### Overview of density of states near the Fermi level and work function for films that contain tantalum

For 10 films that contain tantalum we calculated the density of states near the Fermi level and work function with rev-vdW-DF2 in CP2K, and the results are in the table below. The structures used here come from an earlier relaxation with PBEsol.

| crystal | crystal structure | film | DOS within 0.2 eV of the Fermi level (states/eV per atom) | work function (eV) |
|---|---|---|---|---|
| Ta2NbC3(10-10) | P-3m1 | 10.9 Å | 0.4 | 4.6 |
| TaNbN2(100) | Imm2 | 5.9 Å | 0.6 | 4.4 |
| Ta2NbSi6(001) | C222 | 19.7 Å | 0.6 | 4.5 |
| Ta3CN2(010) | Amm2 | 9.1 Å | 0.5 | 4.7 |
| Ta2C(10-10) | – | 11 Å, Ta at the surface | 0.7 | 3.9 |
| TaN(11-20) | WC type | 8.8 Å | 0.5 | 4.7 |
| Ta7Al2W5(100) | – | 11 Å, Al at the surface | 0.7 | 3.8 |
| Zr4TaC5(110) | I4/mmm | 9.2 Å | 0.2 | 4.1 |
| TaB2(11-20) | P6/mmm | 9.3 Å | 0.3 | 5.1 |
| TaNbN(11-20) | P3m1 | 7.7 Å | 0.6 | 3.9 |

On the whole, the work function and the density of states near the Fermi level move in opposite directions: a larger work function tends to come with a lower density of states near the Fermi level. Ta3CN2(010) and Zr4TaC5(110) do not follow this. The work function of Ta3CN2(010) is larger (4.7 eV versus 4.1 eV), but its density of states near the Fermi level of 0.5 states/eV per atom is higher than the 0.2 states/eV per atom of Zr4TaC5(110).